# Data for point defects in crystals that contain tin: calculated density of states near the Fermi level and defect formation energy

The table below lists the density of states near the Fermi level and defect formation energy of 11 point defects in crystals that contain tin. All values were calculated with r2SCAN in GPAW.

```
crystal,crystal structure,defect,DOS within 0.4 eV of the Fermi level (states/eV per atom),defect formation energy (eV)
Hf2SnC,P6_3/mmc,"Hf-on-Sn antisite, cell of 32 atoms",0.41,1.610
LiPd2Sn,Heusler,"Pd vacancy, cell of 31 atoms",0.36,0.843
MgCu4Sn,F-43m,"Mg-on-Sn antisite, cell of 24 atoms",0.31,0.098
Au5Sn,R32,"Sn vacancy, cell of 23 atoms",0.29,0.621
LiCdPtSn,F-43m,"Sn-on-Pt antisite, cell of 32 atoms",0.25,2.760
Ge3Sn,Fmm2,"Sn vacancy, cell of 31 atoms",0.21,2.627
Si3Ge3SnC,Pmm2,"Ge vacancy (next to 2 Si and 2 Sn), cell of 31 atoms",0.16,0.523
Si5Ge3SnC3,Cm,"Ge vacancy (site 2 of 3), cell of 23 atoms",0.16,0.470
Si2GeSnC2,Cm,"C vacancy (next to 3 Si and 1 Sn), cell of 35 atoms",0.14,1.649
Si4GeSn3,P-43m,"H interstitial, cell of 33 atoms",0.13,1.444
SiGeSn,P3m1,"Si vacancy (next to 3 Ge and 1 Sn), cell of 23 atoms",0.13,1.988
```

The defect formation energy does not follow the density of states near the Fermi level in any clear way across the crystals listed. The defects are neutral, and their energies are for atoms exchanged with the pure elements.